**Computed band gaps of crystals of space group I-4m2**

Listed here are 8 crystals of space group I-4m2 together with their band gaps. The calculations used PBEsol as implemented in FLEUR. The structures used here had earlier been relaxed with PBE. The mean atomic mass is not a calculated result. It follows from the formula.

\begin{tabular}{lrr}
\hline
crystal & mean atomic mass (u) & band gap (eV) \\
\hline
Cd2PbSe2S & 104 & 0.96 \\
Ti3Pt3SiGe2 & 100 & 0.87 \\
TaWMo2Si8 & 65 & 0.00 \\
VWMo2Si8 & 54 & 0.00 \\
GeSnO4 & 43 & 0.95 \\
Li2TiPbO4 & 42 & 0.36 \\
K5SrCaP3 & 42 & 0.39 \\
ZrTiO4 & 34 & 2.18 \\
\hline
\end{tabular}

Across these crystals, knowing the band gap says little about the mean atomic mass. The band gap barely separates Cd2PbSe2S (0.96 eV) from GeSnO4 (0.95 eV), whereas the mean atomic mass does: 104 u against 43 u.